For 7 films that contain vanadium, the surface energy and mean nearest-neighbour distance were calculated with PET-OMAD-S using UPET and are given below.

| crystal | crystal structure | film | surface energy (J/m²) | mean nearest-neighbour distance (Å) |
|---|---|---|---|---|
| VNi2(100) | Immm | 5.1 Å | 2.96 | 2.389 |
| TaVO5(010) | P2_1/m | 5.6 Å | 0.56 | 1.771 |
| VO2(100) | P4_2/mnm | 6.8 Å | 0.75 | 1.809 |
| VWSi4(010) | Cmmm | 3.9 Å | 2.39 | 2.511 |
| MgV2O6(010) | C2/m | 3.5 Å | 0.41 | 1.719 |
| TaVC2(110) | P4/mmm | 10.9 Å | 1.42 | 2.080 |
| TiVC2(110) | P4/mmm | 4.2 Å | 1.75 | 2.015 |

Among these crystals, the surface energy is highest for VNi2(100), at 2.96 J/m², and lowest for MgV2O6(010), at 0.41 J/m². In general, the surface energy is higher where the mean nearest-neighbour distance is larger. VWSi4(010) and VNi2(100) run against this tendency. The mean nearest-neighbour distance is 2.511 Å for VWSi4(010) and 2.389 Å for VNi2(100), but the surface energy of VWSi4(010), 2.39 J/m², is lower than that of VNi2(100), 2.96 J/m². Of the crystals in the table, 3 contain oxygen. Their mean surface energy is 0.57 J/m², while the others average 2.13 J/m².